We calculated the Young's modulus, lattice parameter a, lattice parameter b and bulk modulus of 9 crystals of space group Pmn2_1 that contain molybdenum. The method was MACE-MPA-0, and the program was MACE 0.3.16. The results fill the table below.

| crystal | Young's modulus (GPa) | a (Å) | b (Å) | bulk modulus (GPa) |
|---|---|---|---|---|
| TiCu2Mo | 91.93 | 4.3092 | 4.95 | 153.69 |
| MoSiGe | 295.80 | 3.3560 | 6.31 | 190.09 |
| Mo2AsP | 289.68 | 3.1983 | 5.99 | 209.86 |
| HfCo2MoSi2 | 258.56 | 3.6175 | 6.26 | 220.44 |
| ZrIr2MoSi2 | 255.73 | 3.8706 | 6.37 | 227.82 |
| HfIr2MoSi2 | 245.87 | 3.8443 | 6.35 | 239.71 |
| NbCo2MoSi2 | 300.72 | 3.6295 | 6.10 | 244.76 |
| NbIr2MoSi2 | 268.63 | 3.8441 | 6.23 | 264.27 |
| TaIr2MoSi2 | 247.00 | 3.8250 | 6.23 | 280.30 |

The lattice parameter a and the Young's modulus tend to move in opposite directions. Where the lattice parameter a is larger, the Young's modulus is usually lower. NbCo2MoSi2 and Mo2AsP go against the trend. The lattice parameter a is 3.6295 Å for NbCo2MoSi2 and 3.1983 Å for Mo2AsP. But the Young's modulus is 300.72 GPa for NbCo2MoSi2 and 289.68 GPa for Mo2AsP, so it is higher for NbCo2MoSi2. The lattice parameter a ranges from 3.1983 Å for Mo2AsP up to 4.3092 Å for TiCu2Mo.